Overview of density, minimum optical phonon frequency, maximum zone-centre phonon frequency without LO shift and lattice parameter a in crystals of space group P-4m2 that contain phosphorus

For 7 crystals of space group P-4m2 that contain phosphorus, the density, minimum optical phonon frequency, maximum zone-centre phonon frequency without LO shift and lattice parameter a were calculated with PET-OMat-S in UPET 0.3.1. The results are given below.

<table>
<tr><th>crystal</th><th>density (g/cm³)</th><th>min. optical phonon at Γ (cm⁻¹)</th><th>max. phonon at Γ, no LO shift (cm⁻¹)</th><th>a (Å)</th></tr>
<tr><td>AlBP2</td><td>2.6</td><td>202</td><td>670</td><td>3.50</td></tr>
<tr><td>Nb4Pt3P8</td><td>8.5</td><td>-132</td><td>347</td><td>3.63</td></tr>
<tr><td>Ni3Pt3P2</td><td>13.0</td><td>-115</td><td>278</td><td>3.65</td></tr>
<tr><td>AlGa7P8</td><td>3.8</td><td>54</td><td>451</td><td>3.89</td></tr>
<tr><td>Mg2PCl</td><td>1.7</td><td>-121</td><td>371</td><td>4.01</td></tr>
<tr><td>ZnSnP2</td><td>4.4</td><td>84</td><td>321</td><td>4.05</td></tr>
<tr><td>In3AsP2</td><td>4.8</td><td>42</td><td>307</td><td>4.27</td></tr>
</table>

The density mostly decreases as the maximum zone-centre phonon frequency without LO shift increases, with some exceptions. The tendency does not hold for AlBP2 and Mg2PCl. Although AlBP2 has a higher maximum zone-centre phonon frequency without LO shift (670 cm⁻¹ against 371 cm⁻¹), its density is higher (2.6 g/cm³ against 1.7 g/cm³). The density ranges from 1.7 g/cm³ for Mg2PCl to 13.0 g/cm³ for Ni3Pt3P2. The table reports imaginary phonon frequencies as negative values. A structure with one or more of these is not stable in this form.